Maximum shift of a host atom and outward shift of the neighbours for a set of point defects in crystals that contain lithium

The table lists the maximum shift of a host atom and outward shift of the neighbours of 9 point defects in crystals that contain lithium, calculated with SevenNet-l3i5+D3(BJ) in SevenNet.

| crystal | crystal structure | defect | max. shift of a host atom (Å) | mean outward shift of neighbours (Å) |
|---|---|---|---|---|
| LiScS2 | P3m1 | S vacancy (site 1 of 6), cell of 35 atoms | 0.69 | 0.49 |
| KLiAgI3 | Pmm2 | K-on-Ag antisite, cell of 24 atoms | 0.55 | 0.38 |
| Li2NbCo3O8 | R-3m | Co vacancy, cell of 27 atoms | 0.25 | 0.15 |
| CaLi2SiO4 | I-42m | Ca vacancy, cell of 31 atoms | 0.16 | 0.10 |
| Li8TiO6 | P6_3cm | O vacancy (next to 4 Li and 1 Ti), cell of 29 atoms | 0.19 | 0.10 |
| LiMnO2 | Pmmn | Li-on-Mn antisite, cell of 32 atoms | 0.24 | 0.05 |
| NaLiNb2O6 | R3 | Na vacancy, cell of 39 atoms | 0.08 | 0.05 |
| LiAlO2 | R-3m | Li vacancy, cell of 63 atoms | 0.08 | 0.04 |
| LiSbTe2 | P-3m1 | Te vacancy, cell of 35 atoms | 0.17 | -0.01 |

The largest outward shift of the neighbours belongs to the S vacancy in LiScS2, at 0.49 Å, and the smallest outward shift of the neighbours to the Te vacancy in LiSbTe2, at -0.01 Å. Where the maximum shift of a host atom is larger, the outward shift of the neighbours tends to be larger as well. Compare the Te vacancy in LiSbTe2 and the Na vacancy in NaLiNb2O6: the Te vacancy in LiSbTe2 has the larger maximum shift of a host atom (0.17 Å, 0.08 Å), but the smaller outward shift of the neighbours (-0.01 Å, 0.05 Å).